**Computed net spin moment per atom and mean nearest-neighbour distance in sheets that contain titanium**

Each of the 10 sheets that contain titanium below was calculated with PBEsol in VASP, and the table gives the resulting net spin moment per atom and mean nearest-neighbour distance.

| crystal | net moment per atom (μB) | mean nearest-neighbour distance (Å) |
|---|---|---|
| TiBi3Te6 | 0.100 | 2.92 |
| TiFeCl6 | 0.500 | 2.36 |
| TiVCr2Cl4O4 | 0.750 | 2.09 |
| HfTiMoS6 | 0.093 | 2.43 |
| TiMnCl6 | 0.625 | 2.36 |
| TiVTe4 | 0.193 | 2.70 |
| TiCrCl2O2 | 0.667 | 2.10 |
| Ti3WTe6S2 | 0.065 | 2.55 |
| TiCrCl6 | 0.500 | 2.35 |
| TiVTe2Se2 | 0.207 | 2.56 |

- On the whole, the mean nearest-neighbour distance falls as the net spin moment per atom rises: where the net spin moment per atom is larger, the mean nearest-neighbour distance tends to be smaller.
- TiBi3Te6 and Ti3WTe6S2 go the other way. Although the net spin moment per atom of TiBi3Te6 is larger (0.100 μB versus 0.065 μB), its mean nearest-neighbour distance of 2.92 Å is larger than the 2.55 Å found for Ti3WTe6S2.
- The 5 crystals that contain chlorine have a mean net spin moment per atom of 0.608 μB, the others one of 0.132 μB.